# Computed bulk modulus, volume per atom, transverse speed of sound and Young's modulus of crystals that contain sodium

The table covers 14 crystals that contain sodium. Their bulk modulus, volume per atom, transverse speed of sound and Young's modulus were not measured but calculated, using PBEsol as implemented in VASP.

| crystal | bulk modulus (GPa) | volume per atom (Å³) | transverse speed of sound (km/s) | Young's modulus (GPa) |
|---|---|---|---|---|
| KNa2N9 (C2/m) | 23.1 | 16.121 | 1.77 | 16 |
| CsNaCl2 (P4/mmm) | 17.6 | 34.247 | 1.73 | 21 |
| NaAs (P2_12_12_1) | 24.9 | 23.869 | 1.69 | 26 |
| K3NaTeSeO6 (P3) | 27.6 | 17.685 | 1.95 | 34 |
| NaIn3 (Cu3Au type) | 34.7 | 24.730 | 1.50 | 37 |
| NaIO4 (I4_1/a) | 31.4 | 13.930 | 1.95 | 41 |
| Na2AlIn (F-43m) | 29.9 | 22.384 | 2.23 | 43 |
| Na2AuSn (F-43m) | 43.5 | 20.963 | 1.54 | 45 |
| NaCu3S2 (C2/m) | 52.4 | 15.893 | 1.90 | 47 |
| Na4SeSO8 (F222) | 41.9 | 13.364 | 2.68 | 54 |
| RbNa3F4 (Pm-3m) | 39.1 | 15.931 | 2.69 | 55 |
| NaLi2LaBi2 (P-3m1) | 37.4 | 25.152 | 2.13 | 70 |
| BaNaZr2O6 (P4/mmm) | 151.9 | 14.421 | 3.83 | 192 |
| Na2AlGaO4 (C2/m) | 133.6 | 9.923 | 4.47 | 214 |

- At the two ends of the range of bulk modulus stood BaNaZr2O6 with 151.9 GPa and CsNaCl2 with 17.6 GPa.
- A higher bulk modulus tended to go with a higher Young's modulus in this table.
- Na2AuSn and NaLi2LaBi2 did not fit this. The bulk modulus of Na2AuSn was higher (43.5 GPa against 37.4 GPa), but its Young's modulus, 45 GPa, was lower than the 70 GPa of NaLi2LaBi2.
- The 5 crystals that contain oxygen averaged 77.3 GPa in bulk modulus, while all other crystals averaged 33.6 GPa.

Some of the crystals listed here exist only on paper. The calculations did not establish whether each of them can be made.